### Computed volume per atom and Fermi velocity for crystals that contain tantalum

For 9 crystals that contain tantalum we calculated the volume per atom and Fermi velocity with RPBE, using Quantum ESPRESSO. The results are collected in the table below.

| crystal | structure | volume per atom (Å³) | mean Fermi velocity (×10⁵ m/s) |
|---|---|---|---|
| Ta3Hg | Cu3Au type | 18.8 | 3.6 |
| TaW | Cmmm | 17.3 | 6.1 |
| TaWMo2 | P2/m | 16.6 | 7.2 |
| TaNbP2 | P-6m2 | 16.2 | 3.3 |
| TaCu2Ru | P4/mmm | 14.2 | 3.4 |
| TaNi2Ru | P4/mmm | 13.5 | 2.4 |
| TaCo2Ru | P4/mmm | 13.2 | 3.1 |
| TaWN | P3m1 | 13.1 | 5.9 |
| TaC | rock salt | 11.3 | 9.5 |

We find no evident correlation between the volume per atom and the Fermi velocity across these crystals. Crystals that contain ruthenium, of which there are 3, show a mean Fermi velocity of 3.0 ×10⁵ m/s, against 5.9 ×10⁵ m/s for the rest of the table.